We calculated the mean nearest-neighbour distance, minimum direct gap and formation energy of 6 crystals that contain bismuth. The method was r2SCAN, and the program was VASP. The results are in the table. The mean atomic mass was not a result of the calculations. It followed from the formula.

```
crystal     structure  mean nearest-neighbour distance (Å)  minimum direct gap (eV)  formation energy (eV/atom)  mean atomic mass (u)
BiSbO4           Cmmm                               2.0460                    2.397                       -1.41                  65.8
KHf2BiO6        Fm-3m                               2.2159                    1.378                       -2.82                  70.1
Sr3BiAs         Pm-3m                               3.1703                    0.199                       -1.08                 109.4
Bi4AsIO4         C2/m                               2.4293                    0.631                       -0.94                 110.2
Ba4BiPO          I4mm                               2.9022                    0.897                       -1.71                 115.0
GeBi2Te2S2         Cm                               2.6260                    0.448                       -0.15                 115.7
```

The formation energy ranged from -2.82 eV/atom for KHf2BiO6 to -0.15 eV/atom for GeBi2Te2S2. Minimum direct gap and formation energy tended to move in opposite directions. A larger minimum direct gap usually came with a lower formation energy. Compare BiSbO4 with KHf2BiO6. The minimum direct gap of BiSbO4 was 2.397 eV, that of KHf2BiO6 was 1.378 eV. The formation energy came to -1.41 eV/atom and -2.82 eV/atom. So the formation energy of BiSbO4 was higher, against the tendency.

These were calculated crystals. The calculations did not show that all can be made, and some exist only on paper.